## Density and shear modulus of crystals that contain selenium

This table covers density and shear modulus for 11 crystals that contain selenium. The numbers come from calculations. They were run in UPET with PET-OMAD-S.

```json
[
  {"crystal": "MgCdSe2", "structure": "P3m1", "density (g/cm³)": 4.502, "shear modulus (GPa)": 12.6},
  {"crystal": "Cd3PbSe4", "structure": "Pm-3m", "density (g/cm³)": 7.492, "shear modulus (GPa)": 27.7},
  {"crystal": "ZnCd4Te3Se2", "structure": "Imm2", "density (g/cm³)": 5.755, "shear modulus (GPa)": 15.7},
  {"crystal": "MgCd2Te2Se", "structure": "P3m1", "density (g/cm³)": 5.101, "shear modulus (GPa)": 13.1},
  {"crystal": "Zn4Te3Se", "structure": "P-43m", "density (g/cm³)": 5.653, "shear modulus (GPa)": 23.9},
  {"crystal": "SrPb3Se4", "structure": "Pm-3m", "density (g/cm³)": 7.390, "shear modulus (GPa)": 22.9},
  {"crystal": "Li2HgSnSe3S", "structure": "Cm", "density (g/cm³)": 5.048, "shear modulus (GPa)": 12.6},
  {"crystal": "MgZn2Se3", "structure": "I-4m2", "density (g/cm³)": 4.600, "shear modulus (GPa)": 21.6},
  {"crystal": "InAgSe2", "structure": "R-3m", "density (g/cm³)": 7.294, "shear modulus (GPa)": 24.1},
  {"crystal": "GaAg2BSe3S", "structure": "P1", "density (g/cm³)": 5.731, "shear modulus (GPa)": 21.5},
  {"crystal": "Zn2Cd3TeSeS3", "structure": "P1", "density (g/cm³)": 5.207, "shear modulus (GPa)": 20.8}
]
```

Compare the shear modulus with the density. Crystals with a higher shear modulus mostly have a higher density too. This is a tendency, not a rule. Not every pair fits. MgZn2Se3 has the higher shear modulus, 21.6 GPa compared with 15.7 GPa for ZnCd4Te3Se2. Its density, 4.600 g/cm³, is lower than the 5.755 g/cm³ of ZnCd4Te3Se2. Split the table into two groups. The 3 crystals that contain magnesium have a mean shear modulus of 15.8 GPa. The rest average 21.1 GPa.